Below are 7 crystals of space group Cmmm with their maximum atomic spin moment and density of states near the Fermi level. I computed every value in FLEUR MaX-R8.1 at the PBEsol level. The geometries were relaxed with r2SCAN in a separate step before I ran these calculations.

| crystal | max. spin moment of an atom (μB) | DOS within 0.2 eV of the Fermi level (states/eV per atom) |
|---|---|---|
| Al4CoPtRu2 | 0.2 | 0.40 |
| Al4CoCu2Pt | 0.6 | 0.37 |
| Al4CoPtRh2 | 0.8 | 0.41 |
| Al4CoPtIr2 | 0.8 | 0.36 |
| NbVO4 | 1.5 | 0.66 |
| GaFe5 | 2.4 | 0.81 |
| InFe5 | 2.6 | 0.83 |

The maximum atomic spin moment ranges from 0.2 μB for Al4CoPtRu2 up to 2.6 μB for InFe5. I see a tendency for crystals with a higher density of states near the Fermi level to have a larger maximum atomic spin moment too, with some exceptions. Compare Al4CoPtRu2 with Al4CoPtIr2. With 0.40 states/eV per atom against 0.36 states/eV per atom, Al4CoPtRu2 has a higher density of states near the Fermi level, yet its maximum atomic spin moment of 0.2 μB is smaller than the 0.8 μB of Al4CoPtIr2. I split the table into the 4 crystals that contain platinum and the others. The mean maximum atomic spin moment is 0.6 μB for the first group and 2.2 μB for the second.